**Calculated values of distance to the site's neighbours, density of states near the Fermi level and change in volume per atom across point defects in crystals that contain oxygen**

Using PBE as implemented in Quantum ESPRESSO, we computed the distance to the site's neighbours, density of states near the Fermi level and change in volume per atom of 6 point defects in crystals that contain oxygen. The table below summarizes these values.

```json
[
  {"crystal": "TiIrO4", "crystal structure": "Cmmm", "defect": "Cl-doped, cell of 24 atoms", "mean distance to neighbours (Å)": 2.364, "DOS within 0.4 eV of the Fermi level (states/eV per atom)": 0.356, "change in volume (%)": 3.36},
  {"crystal": "CaCuO2", "crystal structure": "P4/mmm", "defect": "12.5% Ag", "mean distance to neighbours (Å)": 2.067, "DOS within 0.4 eV of the Fermi level (states/eV per atom)": 0.180, "change in volume (%)": 2.00},
  {"crystal": "TiO", "crystal structure": "Pm-3m", "defect": "F-doped, cell of 24 atoms", "mean distance to neighbours (Å)": 2.230, "DOS within 0.4 eV of the Fermi level (states/eV per atom)": 0.592, "change in volume (%)": 1.70},
  {"crystal": "BaReO3", "crystal structure": "cubic perovskite", "defect": "F-doped, cell of 40 atoms", "mean distance to neighbours (Å)": 2.188, "DOS within 0.4 eV of the Fermi level (states/eV per atom)": 0.569, "change in volume (%)": 1.01},
  {"crystal": "Nb3S2O2", "crystal structure": "Pm", "defect": "12.5% P", "mean distance to neighbours (Å)": 2.449, "DOS within 0.4 eV of the Fermi level (states/eV per atom)": 0.414, "change in volume (%)": 0.88},
  {"crystal": "Zr3O", "crystal structure": "R-3c", "defect": "C-doped, cell of 32 atoms", "mean distance to neighbours (Å)": 2.269, "DOS within 0.4 eV of the Fermi level (states/eV per atom)": 0.659, "change in volume (%)": 0.64}
]
```

Of all the entries, C-doped Zr3O reaches the highest density of states near the Fermi level, 0.659 states/eV per atom, whereas CaCuO2 with 12.5% Ag shows the lowest, 0.180 states/eV per atom. Crystals with a larger change in volume per atom tend to have a lower density of states near the Fermi level. An exception is F-doped TiO: its change in volume per atom is larger than that of Nb3S2O2 with 12.5% P (1.70 % against 0.88 %), yet its density of states near the Fermi level is higher (0.592 states/eV per atom against 0.414 states/eV per atom).